## Computed static permittivity, electronic permittivity, shear modulus and bulk modulus of selected crystals that contain sulfur

The table lists the static permittivity, electronic permittivity, shear modulus and bulk modulus of 10 crystals that contain sulfur. All values were calculated with PBE in the unnamed plane-wave code.

| crystal | static relative permittivity | electronic relative permittivity | shear modulus (GPa) | bulk modulus (GPa) |
|---|---|---|---|---|
| MgCdS2 (P3m1) | 8.15 | 4.91 | 18.2 | 54.1 |
| NbCu3SeS3 (R3m) | 6.91 | 6.62 | 24.7 | 38.1 |
| K3PSe2S2 (Fmm2) | 8.00 | 3.74 | 7.3 | 15.6 |
| Mg2Al3InS8 (R-3m) | 11.42 | 5.80 | 32.6 | 74.7 |
| ZnBe3Se3S (R3m) | 8.50 | 6.09 | 46.2 | 73.8 |
| MgZn2Cd2S5 (R3m) | 9.28 | 5.59 | 22.0 | 58.3 |
| Mg3Zn3TeSe3S2 (P31m) | 9.24 | 5.89 | 19.9 | 50.6 |
| Mg2ZnCdS4 (Pm) | 8.15 | 4.91 | 20.9 | 57.3 |
| Li3PSe2S2 (Fmm2) | 10.38 | 4.83 | 7.5 | 18.0 |
| Mg3TeS2 (P3m1) | 7.56 | 4.69 | 16.6 | 45.4 |

The shear modulus ranges from 7.3 GPa for K3PSe2S2 to 46.2 GPa for ZnBe3Se3S. In most pairs of crystals, the one with the higher shear modulus also has the higher electronic permittivity. MgZn2Cd2S5 and Mg3Zn3TeSe3S2 go against this tendency. MgZn2Cd2S5 has the higher shear modulus, 22.0 GPa against 19.9 GPa. Yet its electronic permittivity is lower, 5.59 against 5.89.